The table below lists the density and lattice parameter c of 7 crystals of the NiAs type, calculated with PET-OMAD-S in UPET.

| crystal | density (g/cm³) | c (Å) |
|---|---|---|
| LiI | 4.360 | 6.85 |
| GaSe | 6.007 | 6.63 |
| PdSe | 8.665 | 5.61 |
| PdGe | 9.003 | 5.53 |
| PtGe | 13.142 | 5.38 |
| ZnPt | 13.242 | 5.50 |
| PtPb | 15.210 | 5.48 |

- The density ranges from 4.360 g/cm³ for LiI to 15.210 g/cm³ for PtPb.
- As a tendency, a crystal with a higher density has a smaller lattice parameter c.
- ZnPt and PtGe go against this tendency. The density is 13.242 g/cm³ for ZnPt and 13.142 g/cm³ for PtGe, so it is higher for ZnPt, but the lattice parameter c of ZnPt is larger: 5.50 Å compared with 5.38 Å.
- If you split the table into the 3 crystals that contain platinum and the rest, the mean density is 13.865 g/cm³ for the first group and 7.009 g/cm³ for the second.